Listed here are 18 crystals that contain iridium together with their formation energy, volume per atom and elastic constant C13, each value having been calculated at the PET-OMat-S level in UPET.

| crystal | structure | formation energy (eV/atom) | volume per atom (Å³) | C13 (GPa) |
|---|---|---|---|---|
| Ni3IrSi2 | P-3m1 | -0.493 | 11.626 | 144 |
| NiIr3Si4 | R3 | -0.548 | 13.149 | 163 |
| CuIr | P4/mmm | 0.267 | 13.362 | 187 |
| Al4CuIr5 | P4/mmm | -0.744 | 13.617 | 154 |
| Co2AgIr | P4/mmm | 0.368 | 13.652 | 153 |
| Ir4Si3Ge | R3 | -0.465 | 13.967 | 173 |
| Fe2Ir7 | P-31m | -0.024 | 13.985 | -14 |
| Co2NiPt4Ir | P4/mmm | 0.094 | 14.053 | 163 |
| Pd2Ir7 | P-31m | 0.075 | 14.653 | 165 |
| Ti3Ir3Si2Ge | P-62m | -0.856 | 15.007 | 149 |
| Pt5Ir4 | I4/mmm | 0.073 | 15.093 | 212 |
| CoPt2IrSi8 | R3m | -0.451 | 15.255 | 135 |
| TiTaIr2 | P4/mmm | -0.735 | 15.566 | 184 |
| Ta4Fe2IrOs | R-3m | -0.273 | 15.618 | 178 |
| HfIrSi | P-62m | -1.055 | 15.840 | 150 |
| TlIr2Si2 | P-3m1 | 0.016 | 17.427 | 167 |
| AuIrTe2 | R-3m | -0.179 | 27.857 | 57 |
| MgIrSb2 | R3m | 0.168 | 29.744 | 45 |

Within this set, the elastic constant C13 does not follow the volume per atom in any recognizable way. At the upper end of the range of elastic constants C13 stands Pt5Ir4 with 212 GPa, and at the lower end Fe2Ir7 with -14 GPa. Fe2Ir7 and Co2NiPt4Ir have nearly the same volume per atom, 13.985 Å³ and 14.053 Å³, yet their elastic constants C13 differ clearly, at -14 GPa and 163 GPa. Calculations of this kind do not show whether all of these crystals can be made, and some of them exist only on paper.